### Table of bulk modulus and longitudinal speed of sound for crystals that contain zinc

For 10 crystals that contain zinc, we calculated the bulk modulus and longitudinal speed of sound with r2SCAN, using the unnamed plane-wave code. The results are collected in the table.

| crystal | structure | bulk modulus (GPa) | longitudinal speed of sound (km/s) |
|---|---|---|---|
| HgZnTe2 | P6_3mc | 43.9 | 3.2 |
| ZnCdHgTe3 | P3m1 | 42.6 | 3.2 |
| ZnHg2S3 | Imm2 | 64.4 | 3.7 |
| NaZnGe | P4/nmm | 38.1 | 3.8 |
| Mg2ZnHg3O6 | C2/m | 110.8 | 4.2 |
| TiZn3 | Cu3Au type | 112.9 | 5.0 |
| NbZn2 | cubic Laves | 156.2 | 5.8 |
| Zn3SiGe2P6 | C2 | 87.9 | 6.4 |
| ZnFe2Co4Si | P4/nmm | 208.4 | 6.5 |
| Mg3ZnO4 | P2/m | 172.9 | 8.6 |

On the whole, the bulk modulus rises with the longitudinal speed of sound: where the longitudinal speed of sound is higher, the bulk modulus is mostly higher too. NaZnGe and HgZnTe2 go against this tendency. The longitudinal speed of sound is 3.8 km/s for NaZnGe and 3.2 km/s for HgZnTe2, so it is higher for NaZnGe, but the bulk modulus of NaZnGe is lower: 38.1 GPa compared with 43.9 GPa. Likewise, Zn3SiGe2P6 has a higher longitudinal speed of sound than TiZn3 (6.4 km/s and 5.0 km/s), although the bulk modulus of Zn3SiGe2P6, 87.9 GPa, is lower than the 112.9 GPa found for TiZn3. Zn3SiGe2P6 and ZnFe2Co4Si have nearly the same longitudinal speed of sound (6.4 km/s and 6.5 km/s), but their bulk modulus differs clearly: 87.9 GPa against 208.4 GPa. On average, the longitudinal speed of sound is 3.6 km/s for the 4 crystals that contain mercury. For the remaining crystals it is 6.0 km/s.